The table gives electron affinity and band gap for 20 films with (10-10) faces, calculated with HSE06@PBE in GPAW 26.7.0. Relaxation of the structures was done first, with r2SCAN.

```
crystal           crystal structure    film  electron affinity (eV)  band gap (eV)
CdS(10-10)                 wurtzite   7.1 Å                   4.122            2.5
Cd3TeSe2(10-10)              P6_3mc   3.8 Å                   3.596            2.2
KAgBr2(10-10)                 P-3m1  14.7 Å                   3.072            3.4
ZnO(10-10)                 wurtzite   8.5 Å                   4.562            2.7
HgSe(10-10)                  P3_121   6.2 Å                   4.300            1.7
MgO(10-10)                 wurtzite   8.6 Å                   2.277            4.5
InP(10-10)                 wurtzite  10.8 Å                   3.905            1.6
YAuO2(10-10)               P6_3/mmc  12.2 Å                   2.560            3.4
CdPbSeS(10-10)               P6_3mc   3.6 Å                   3.505            2.1
AlP(10-10)                 wurtzite  13.4 Å                   3.607            2.5
Mg3Se2S(10-10)                P-3m1  13.1 Å                   3.328            1.8
CdSe(10-10)                wurtzite  11.2 Å                   4.336            1.9
CdPbSe2(10-10)               P6_3mc   3.7 Å                   3.637            1.9
AlAs(10-10)                wurtzite   3.5 Å                   2.847            3.3
HfSiO4(10-10)                P6_3mc   5.1 Å                   2.546            6.3
Al2GaB3N6(10-10)               P31m   4.3 Å                   2.646            3.2
GaAs(10-10)                wurtzite  13.7 Å                   3.709            1.5
Cs3BrCl2(10-10)               P-3m1   8.6 Å                   1.506            4.6
LaYO3(10-10)                    R32   5.2 Å                   1.513            3.7
NaLaTe2(10-10)                 R-3m   7.9 Å                   3.026            2.6
```

ZnO(10-10) has the largest electron affinity in the table, at 4.562 eV, and Cs3BrCl2(10-10) the smallest, at 1.506 eV. A larger electron affinity tends to go with a smaller band gap, though not in every case. ZnO(10-10) and Mg3Se2S(10-10) are an exception. The electron affinity of ZnO(10-10), 4.562 eV, exceeds that of Mg3Se2S(10-10), 3.328 eV, yet the band gap of ZnO(10-10) is larger: 2.7 eV against 1.8 eV. Taking the 5 crystals that contain cadmium, the electron affinity averages 3.839 eV, against 3.027 eV for the remainder. YAuO2(10-10) (2.560 eV) and HfSiO4(10-10) (2.546 eV) are close in electron affinity, yet their band gap values, 3.4 eV and 6.3 eV, differ clearly.